Band gap, effective hole mass and effective electron mass across crystals of four elements

The table lists the band gap, effective hole mass and effective electron mass of 16 crystals of four elements. All values were calculated with PBE+D3(BJ) in VASP 6.6.1. The structures come from an earlier relaxation with PBE.

```json
[
  {"crystal": "CsRbSn2Br6", "structure": "P4/mmm", "band gap (eV)": 0.65, "hole mass (mₑ)": 0.070, "electron mass (mₑ)": 0.14},
  {"crystal": "CsRbGe2Br6", "structure": "P4/mmm", "band gap (eV)": 0.73, "hole mass (mₑ)": 0.076, "electron mass (mₑ)": 0.14},
  {"crystal": "SiGe3Pb4C8", "structure": "I-4m2", "band gap (eV)": 0.48, "hole mass (mₑ)": 0.144, "electron mass (mₑ)": 0.07},
  {"crystal": "Mg2Ge2As3P", "structure": "C2", "band gap (eV)": 0.78, "hole mass (mₑ)": 0.160, "electron mass (mₑ)": 0.08},
  {"crystal": "CsRbPb2Br6", "structure": "P4/mmm", "band gap (eV)": 1.78, "hole mass (mₑ)": 0.180, "electron mass (mₑ)": 0.23},
  {"crystal": "Cs2Au2I3Br3", "structure": "Fmm2", "band gap (eV)": 0.60, "hole mass (mₑ)": 0.194, "electron mass (mₑ)": 0.21},
  {"crystal": "Si3GePb4C8", "structure": "I-4m2", "band gap (eV)": 0.84, "hole mass (mₑ)": 0.229, "electron mass (mₑ)": 0.14},
  {"crystal": "Mg2Ge2AsP3", "structure": "C2", "band gap (eV)": 1.31, "hole mass (mₑ)": 0.236, "electron mass (mₑ)": 0.14},
  {"crystal": "Cs2Au2I5Br", "structure": "Fmm2", "band gap (eV)": 0.67, "hole mass (mₑ)": 0.243, "electron mass (mₑ)": 0.24},
  {"crystal": "Zn4SiGe3N8", "structure": "P1", "band gap (eV)": 1.83, "hole mass (mₑ)": 1.181, "electron mass (mₑ)": 0.21},
  {"crystal": "Na2Li2SeS3", "structure": "P3m1", "band gap (eV)": 0.89, "hole mass (mₑ)": 1.421, "electron mass (mₑ)": 0.43},
  {"crystal": "In2Ag3BiO6", "structure": "C2/m", "band gap (eV)": 1.78, "hole mass (mₑ)": 1.567, "electron mass (mₑ)": 0.95},
  {"crystal": "Ba3SrCl4F4", "structure": "I4mm", "band gap (eV)": 5.50, "hole mass (mₑ)": 1.833, "electron mass (mₑ)": 0.60},
  {"crystal": "BaSr3Cl4F4", "structure": "I4mm", "band gap (eV)": 5.76, "hole mass (mₑ)": 2.099, "electron mass (mₑ)": 0.60},
  {"crystal": "Zn2GeSnO6", "structure": "R3", "band gap (eV)": 1.63, "hole mass (mₑ)": 2.286, "electron mass (mₑ)": 0.20},
  {"crystal": "Na4GeCS6", "structure": "Cm", "band gap (eV)": 1.29, "hole mass (mₑ)": 3.034, "electron mass (mₑ)": 1.40}
]
```

On the whole, the effective hole mass and the effective electron mass rise together, though not in every case. The tendency does not hold for Zn2GeSnO6 and Cs2Au2I5Br. With 2.286 mₑ, Zn2GeSnO6 has a larger effective hole mass than Cs2Au2I5Br (0.243 mₑ), while its effective electron mass, 0.20 mₑ, is smaller than that of Cs2Au2I5Br (0.24 mₑ). The largest effective hole mass belongs to Na4GeCS6 (3.034 mₑ), the smallest effective hole mass to CsRbSn2Br6 (0.070 mₑ). The effective hole mass has no steady trend down the group: CsRbGe2Br6 0.076 mₑ, CsRbSn2Br6 0.070 mₑ, CsRbPb2Br6 0.180 mₑ. Averaged over the 5 crystals that contain bromine, the effective hole mass is 0.153 mₑ. For the others it is 1.290 mₑ.